Formation energy, Poisson's ratio and shear modulus of crystals of space group C2

This table holds formation energy, Poisson's ratio and shear modulus for 8 crystals of space group C2. The values come from PBEsol calculations run in the unnamed plane-wave code.

```json
[
  {"crystal": "Zr2SnO6", "formation energy (eV/atom)": -2.5383, "Poisson's ratio": -0.08, "shear modulus (GPa)": 7.49},
  {"crystal": "TiSiO4", "formation energy (eV/atom)": -2.9169, "Poisson's ratio": 0.09, "shear modulus (GPa)": 14.22},
  {"crystal": "ScPSe2S2", "formation energy (eV/atom)": -0.7698, "Poisson's ratio": 0.27, "shear modulus (GPa)": 15.25},
  {"crystal": "In2Cu2Se3S", "formation energy (eV/atom)": -0.4333, "Poisson's ratio": 0.34, "shear modulus (GPa)": 23.68},
  {"crystal": "Cd2AsP3", "formation energy (eV/atom)": -0.0871, "Poisson's ratio": 0.28, "shear modulus (GPa)": 26.04},
  {"crystal": "Mg2Si2AsP3", "formation energy (eV/atom)": -0.3842, "Poisson's ratio": 0.31, "shear modulus (GPa)": 30.47},
  {"crystal": "BeCu2GeTe2Se2", "formation energy (eV/atom)": -0.2242, "Poisson's ratio": 0.29, "shear modulus (GPa)": 30.90},
  {"crystal": "Al2Cu2TeS3", "formation energy (eV/atom)": -0.6661, "Poisson's ratio": 0.32, "shear modulus (GPa)": 32.48}
]
```

In most pairs, the crystal with the higher shear modulus also has the higher formation energy. Compare Al2Cu2TeS3 with Cd2AsP3. With 32.48 GPa, Al2Cu2TeS3 has a higher shear modulus than Cd2AsP3 (26.04 GPa), and still its formation energy of -0.6661 eV/atom is lower than that of Cd2AsP3, which is -0.0871 eV/atom. The formation energy ranges from -2.9169 eV/atom for TiSiO4 up to -0.0871 eV/atom for Cd2AsP3.